The table lists the band gap, lattice parameter c, mean nearest-neighbour distance and formation energy of 7 crystals of space group Pmn2_1 that contain sulfur. All values were calculated with r2SCAN in GPAW 26.7.0.

| crystal | band gap (eV) | c (Å) | mean nearest-neighbour distance (Å) | formation energy (eV/atom) |
|---|---|---|---|---|
| GaCd2AgS4 | 1.5 | 6.64 | 2.385 | −0.73 |
| AlCuS2 | 0.6 | 5.29 | 2.225 | −0.89 |
| GaAgHg2S4 | 0.6 | 6.70 | 2.397 | −0.45 |
| Cu2ZnSnS4 | 0.4 | 6.31 | 2.319 | −0.59 |
| Zn2SeS | 2.2 | 6.39 | 2.356 | −0.92 |
| ZnCu2PbS4 | 0.0 | 6.38 | 2.339 | −0.49 |
| Cu3AsS4 | 0.2 | 6.14 | 2.258 | −0.30 |

Sorted by lattice parameter c, the crystals stand in exactly the same order as sorted by mean nearest-neighbour distance. There is no exception. The largest lattice parameter c here is 6.70 Å, for GaAgHg2S4. The smallest is 5.29 Å, for AlCuS2. Averaged over the 4 crystals that contain copper, the lattice parameter c is 6.03 Å. Averaged over all others, it is 6.58 Å.